# Results of a calculation of maximum atomic spin moment and maximum gap near the Fermi level for point defects in crystals that contain manganese

The following table gives calculated values of maximum atomic spin moment and maximum gap near the Fermi level for 8 point defects in crystals that contain manganese. The calculations were carried out in SIESTA at the PBE+U level. All calculations start from crystal structures that had been relaxed beforehand with PBEsol.

```
crystal    crystal structure                                             defect  max. spin moment of an atom (μB)  max. gap near the Fermi level (eV)
Mn2ZnO4             I4_1/amd                  Li interstitial, cell of 29 atoms                               4.1                                 0.7
SrMnSbF               P4/nmm                         Zn-doped, cell of 32 atoms                               4.6                                 0.9
MnCr2O4               spinel                       Cr vacancy, cell of 27 atoms                               4.5                                 1.3
Cs2MnF6                Fm-3m                       Mn vacancy, cell of 35 atoms                               2.8                                 1.5
MnNiF4                  Cmmm                       Mn vacancy, cell of 23 atoms                               4.6                                 2.4
Ca3MnO4                 C2/m  8.33% Sc, +0.5% biaxial strain in the (010) plane                               4.5                                 2.4
Li2MnSiO4              I-42m          O vacancy (site 2 of 2), cell of 31 atoms                               4.7                                 2.8
RbMnF3      cubic perovskite                         Fe-doped, cell of 40 atoms                               4.7                                 3.6
```

On the whole, the maximum atomic spin moment is larger where the maximum gap near the Fermi level is larger, even if not every pair of crystals follows this pattern. Not all crystals follow the trend, as the Mn vacancy in Cs2MnF6 and Zn-doped SrMnSbF show. The maximum gap near the Fermi level is larger for the Mn vacancy in Cs2MnF6 (1.5 eV versus 0.9 eV), but the maximum atomic spin moment of the Mn vacancy in Cs2MnF6, 2.8 μB, is smaller than that of Zn-doped SrMnSbF, 4.6 μB.